### Calculated density of states near the Fermi level, distance to the site's neighbours and change in volume per atom for point defects in crystals that contain nitrogen

Below you'll find density of states near the Fermi level, distance to the site's neighbours and change in volume per atom of 6 point defects in crystals that contain nitrogen, as calculated with HSE12s in the unnamed plane-wave code.

```
crystal  crystal structure                      defect  DOS within 0.4 eV of the Fermi level (states/eV per atom)  mean distance to neighbours (Å)  change in volume (%)
TiN              rock salt  Ba-doped, cell of 54 atoms                                                       0.30                            2.390                  4.21
Hf4InN3           P6_3/mmc   C-doped, cell of 48 atoms                                                       0.19                            2.236                  0.34
NbN                WC type  Fe-doped, cell of 36 atoms                                                       0.08                            2.254                 −0.61
B7P2N5                 R3m                    3.57% Si                                                       0.07                            1.769                  0.03
Ti2InN            P6_3/mmc  Cd-doped, cell of 32 atoms                                                       0.40                            3.013                  0.26
WN                 WC type  Cd-doped, cell of 36 atoms                                                       0.30                            2.324                  2.04
```

By and large, the density of states near the Fermi level is higher for crystals whose distance to the site's neighbours is larger. Compare Fe-doped NbN with C-doped Hf4InN3: Fe-doped NbN has the larger distance to the site's neighbours, 2.254 Å against 2.236 Å, while its density of states near the Fermi level of 0.08 states/eV per atom is lower than the 0.19 states/eV per atom of C-doped Hf4InN3. For B7P2N5 with 3.57% Si the density of states near the Fermi level is 0.07 states/eV per atom, the lowest in the set, whereas Cd-doped Ti2InN reaches 0.40 states/eV per atom, the highest.